**Net spin moments per atom of crystals of the NiAs type**

The table lists the net spin moments per atom of 7 crystals of the NiAs type, as calculated with SCAN in VASP 6.6.1. All structures had been relaxed beforehand, with PBE. The mean atomic mass column is obtained from the formula alone, not from the calculations.

| crystal | net moment per atom (μB) | mean atomic mass (u) |
|---|---|---|
| FeAs | 0.915 | 65 |
| MnS | 0.000 | 43 |
| MnTe | 0.000 | 91 |
| FeSe | 1.433 | 67 |
| CrAs | 1.487 | 63 |
| MnAs | 1.713 | 65 |
| VSe | 1.420 | 65 |

A mean net spin moment per atom of 0.571 μB is found for the 3 crystals that contain manganese, compared with 1.314 μB for the rest. The mean atomic mass cannot be told from the net spin moment per atom here, since no clear relation between the two is found.